Table of band gap and electron affinity for films that contain bismuth

Listed here are 8 films that contain bismuth with their band gap and electron affinity, as calculated with PW91 in GPAW. Before these calculations I relaxed the crystal structures with a different method, PBE.

```
crystal,crystal structure,film,band gap (eV),electron affinity (eV)
AlBiO3(100),C2/m,11.8 Å,2.479,3.480
Cd2Si2BiAs3(11-20),–,"8 Å, Bi at the surface",0.233,4.071
Al4Ga6Bi5Sb5(11-20),–,"9 Å, Bi at the surface",0.597,3.510
AgBiS2(11-20),R-3m,4.0 Å,1.383,3.492
SrAuBi(11-20),P6_3/mmc,9.8 Å,0.353,3.537
In2BiSb(11-20),R3m,4.8 Å,0.947,3.518
InBi(110),–,"10 Å, Bi at the surface",0.192,4.039
In2BiAs(110),–,"10 Å, As at the surface",0.187,4.464
```

- On the whole, the band gap is smaller where the electron affinity is larger.
- Cd2Si2BiAs3(11-20) has a larger electron affinity than InBi(110) (4.071 eV against 4.039 eV), yet its band gap is larger: 0.233 eV against 0.192 eV.
- I find the largest electron affinity for In2BiAs(110) and the smallest for AlBiO3(100), at 4.464 eV and 3.480 eV respectively.
- Among the crystals that contain indium, 3 in all, the electron affinity averages 4.007 eV. The remaining crystals average 3.618 eV.
- The electron affinity hardly differs between AlBiO3(100) (3.480 eV) and AgBiS2(11-20) (3.492 eV), yet the band gap does: 2.479 eV against 1.383 eV.